# Table of band gap and electron affinity: sheets that contain oxygen

The table lists the band gap and electron affinity of 9 sheets that contain oxygen, calculated with HSE06 in VASP. Structures come from a prior relaxation with PBEsol.

| crystal | band gap (eV) | electron affinity (eV) |
|---|---|---|
| P2O3 | 5.412 | 1.790 |
| CaH2O2 | 5.059 | 1.030 |
| Sb2O3 | 4.651 | 1.754 |
| CrOF | 4.099 | 4.310 |
| CdPO3 | 3.249 | 5.470 |
| GeSnSeO3 | 3.172 | 4.311 |
| TiGeO3 | 2.788 | 3.540 |
| ZnGa2O4 | 2.321 | 4.382 |
| Ge2Sn2Se5O3 | 0.402 | 5.326 |

Crystals with a larger electron affinity mostly have a smaller band gap. Compare CdPO3 with TiGeO3: the electron affinity is 5.470 eV against 3.540 eV, while the band gap is 3.249 eV against 2.788 eV, so CdPO3 has the larger band gap despite the larger electron affinity.